I calculated the volume per atom and density for 15 crystals of the Cu3Au type with PBE, using VASP, and list the results below. The mean atomic mass needs no calculation. I derived it from the formula of each crystal.

| crystal | volume per atom (Å³) | mean atomic mass (u) | density (g/cm³) |
|---|---|---|---|
| FeC3 | 7.36 | 22.97 | 5.2 |
| HfO3 | 9.03 | 56.62 | 10.4 |
| NaMo3 | 16.48 | 77.71 | 7.8 |
| TlRe3 | 16.50 | 190.75 | 19.2 |
| Hf3C | 16.97 | 136.87 | 13.4 |
| ScW3 | 17.37 | 149.12 | 14.3 |
| HfGe3 | 18.36 | 99.09 | 9.0 |
| SbS3 | 19.01 | 54.48 | 4.8 |
| Sn3C | 22.33 | 92.04 | 6.8 |
| CuSb3 | 24.18 | 107.21 | 7.4 |
| Y3Ti | 27.93 | 78.65 | 4.7 |
| Ca3Zr | 34.35 | 52.86 | 2.6 |
| Ca3Sc | 36.95 | 41.30 | 1.9 |
| Ba3Hf | 44.55 | 147.62 | 5.5 |
| Cs3In | 70.57 | 128.39 | 3.0 |

At the top end of volume per atom is Cs3In with 70.57 Å³. At the bottom end is FeC3 with 7.36 Å³. Crystals with a higher density mostly have a smaller volume per atom. ScW3 goes against this. Its density is higher than that of FeC3 (14.3 g/cm³ against 5.2 g/cm³), yet its volume per atom is larger (17.37 Å³ against 7.36 Å³). Density depends only on the mean atomic mass and the volume per atom. ScW3 has the larger volume per atom, but its atoms average 149.12 u against 22.97 u for FeC3, and that is enough to make ScW3 the denser crystal. Because PBE usually gives slightly larger volumes than measured, the densities here are likely slightly too low.